We calculated the change in volume per atom and distance to the site's neighbours of 10 sulfur-doped crystals with PET-OMat-S. The calculations were run in UPET 0.3.1, and the results are collected in the table below.

| crystal | crystal structure | defect | change in volume (%) | mean distance to neighbours (Å) |
|---|---|---|---|---|
| Ge2SiN4 | P2_1/m | S-doped, cell of 28 atoms | 4.4 | 2.21 |
| TiN | rock salt | S-doped, cell of 32 atoms | 3.7 | 2.34 |
| TaNO | P2_1/c | S-doped, cell of 24 atoms | 4.7 | 2.36 |
| Sc3AlGa2N6 | Cm | S-doped, cell of 36 atoms | 3.3 | 2.41 |
| Ga7Sb6As | R3m | S-doped, cell of 42 atoms | -0.8 | 2.56 |
| GaInP2 | P-4m2 | S-doped, cell of 32 atoms | 0.3 | 2.58 |
| SrZnPF | P4/nmm | S-doped, cell of 32 atoms | 0.3 | 2.63 |
| InTe | rock salt | S-doped, cell of 32 atoms | -1.6 | 2.98 |
| PbSe | rock salt | S-doped, cell of 32 atoms | -0.6 | 3.05 |
| KCl | rock salt | S-doped, cell of 32 atoms | 1.2 | 3.15 |

Broadly, the distance to the site's neighbours moves against the change in volume per atom: a larger change in volume per atom mostly goes with a smaller distance to the site's neighbours. S-doped KCl and S-doped Ga7Sb6As show an exception. The change in volume per atom is larger for S-doped KCl (1.2 %, against -0.8 % for S-doped Ga7Sb6As), yet the distance to the site's neighbours of S-doped KCl is larger: 3.15 Å against 2.56 Å.

Averaged over the 4 crystals that contain nitrogen, the change in volume per atom is 4.0 %, compared with -0.2 % for the rest. The largest change in volume per atom in the table belongs to S-doped TaNO (4.7 %). The smallest change in volume per atom belongs to S-doped InTe (-1.6 %).